## The band gap, mean nearest-neighbour distance and surface energy of films that contain barium

The following table contains the band gap, mean nearest-neighbour distance and surface energy of 6 films that contain barium. These values were obtained by calculation with r2SCAN+D3(BJ)-ATM, run in the unnamed code.

```
crystal          crystal structure    film  band gap (eV)  mean nearest-neighbour distance (Å)  surface energy (J/m²)
BaZnF4(010)                 Cmc2_1  21.8 Å            5.4                                2.098                    0.4
Ba6NO3F2(010)                 C2/m   5.9 Å            0.0                                2.583                    0.6
BaNaP(10-10)                 P-62m  13.6 Å            0.9                                3.032                    0.7
BaCd2As2(10-11)              P-3m1  13.9 Å            0.7                                2.799                    0.9
Ba2ZrO4(100)                I4/mmm  10.4 Å            3.1                                2.233                    1.1
BaZrO3(100)                 I4/mcm   6.0 Å            4.1                                2.118                    1.3
```

Knowing the band gap of a crystal in this table gave little indication of its surface energy.